**Table of lattice parameter b, bulk modulus and shear modulus for crystals of space group Pm that contain germanium**

Below are the lattice parameter b, bulk modulus and shear modulus of 13 crystals of space group Pm that contain germanium. All values were calculated with PET-OMat-S, using UPET 0.3.1.

```json
[
  {"crystal": "Co4Ni4Si3Ge", "b (Å)": 3.74, "bulk modulus (GPa)": 200, "shear modulus (GPa)": 80},
  {"crystal": "Ni3Pd3Si2Ge", "b (Å)": 3.46, "bulk modulus (GPa)": 167, "shear modulus (GPa)": 52},
  {"crystal": "Nb3Ru3Si2GeSn", "b (Å)": 3.66, "bulk modulus (GPa)": 157, "shear modulus (GPa)": 55},
  {"crystal": "Ni8Si5Ge3", "b (Å)": 3.33, "bulk modulus (GPa)": 152, "shear modulus (GPa)": 58},
  {"crystal": "CoPd4PtGe3", "b (Å)": 3.30, "bulk modulus (GPa)": 148, "shear modulus (GPa)": 29},
  {"crystal": "Ni2Pd4SiGe2", "b (Å)": 3.47, "bulk modulus (GPa)": 146, "shear modulus (GPa)": 41},
  {"crystal": "NiPdIr2Ge4", "b (Å)": 3.63, "bulk modulus (GPa)": 146, "shear modulus (GPa)": 59},
  {"crystal": "ZrPt7Si5Ge3", "b (Å)": 3.65, "bulk modulus (GPa)": 142, "shear modulus (GPa)": 40},
  {"crystal": "NiPd2PtSi2Ge2", "b (Å)": 3.55, "bulk modulus (GPa)": 140, "shear modulus (GPa)": 52},
  {"crystal": "ZrTiSiGe", "b (Å)": 3.79, "bulk modulus (GPa)": 133, "shear modulus (GPa)": 77},
  {"crystal": "Pd4Ge2SnPb", "b (Å)": 3.64, "bulk modulus (GPa)": 103, "shear modulus (GPa)": 34},
  {"crystal": "Si3Ge2PbC2", "b (Å)": 3.10, "bulk modulus (GPa)": 66, "shear modulus (GPa)": 36},
  {"crystal": "SiGeSn3", "b (Å)": 4.41, "bulk modulus (GPa)": 44, "shear modulus (GPa)": 27}
]
```

The largest lattice parameter b belongs to SiGeSn3 (4.41 Å), the smallest lattice parameter b to Si3Ge2PbC2 (3.10 Å). No clear connection between the shear modulus and the lattice parameter b can be seen here. For the 3 crystals that contain tin, the lattice parameter b averages 3.90 Å, compared with 3.50 Å for all others.